We use UPET with PET-OMAD-S+D3(BJ) to calculate the mean nearest-neighbour distance and density of 15 crystals that contain arsenic. The table shows the results. We obtain the mean atomic mass from the formula, not from the calculations.

| crystal | structure | mean atomic mass (u) | mean nearest-neighbour distance (Å) | density (g/cm³) |
|---|---|---|---|---|
| In2SbAs | P3m1 | 107 | 2.659 | 5.8 |
| SbAsTe2Se | P2_1/m | 106 | 2.823 | 6.8 |
| In4SbAs3 | Cm | 101 | 2.627 | 5.8 |
| AlIn2Sb2As | Imm2 | 96 | 2.581 | 5.4 |
| NbAs2 | C2/m | 81 | 2.569 | 7.9 |
| AlGaInSbAs2 | C2 | 81 | 2.506 | 5.2 |
| Ga2In3AsP4 | Imm2 | 68 | 2.431 | 4.9 |
| Ga4As3P | Amm2 | 67 | 2.380 | 5.2 |
| AlGa2In3AsN5 | P3m1 | 55 | 2.037 | 6.2 |
| Al5GaAs6 | P-4m2 | 55 | 2.434 | 4.1 |
| Al2Ga3As2P3 | R3m | 51 | 2.362 | 4.1 |
| Al2BAs3 | P3m1 | 48 | 2.248 | 4.2 |
| GaB4As2N3 | Cm | 30 | 1.591 | 4.0 |
| Si3As2O9 | P6_3/m | 27 | 1.656 | 3.5 |
| LiAsF6 | R-3 | 24 | 1.809 | 3.5 |

The largest mean nearest-neighbour distance we find is that of SbAsTe2Se, 2.823 Å, and the smallest mean nearest-neighbour distance is that of GaB4As2N3, 1.591 Å. Crystals with a higher mean atomic mass tend to have a larger mean nearest-neighbour distance as well. GaB4As2N3 does not follow this trend. Its mean atomic mass is higher than that of LiAsF6 (30 u against 24 u), but its mean nearest-neighbour distance is smaller (1.591 Å against 1.809 Å).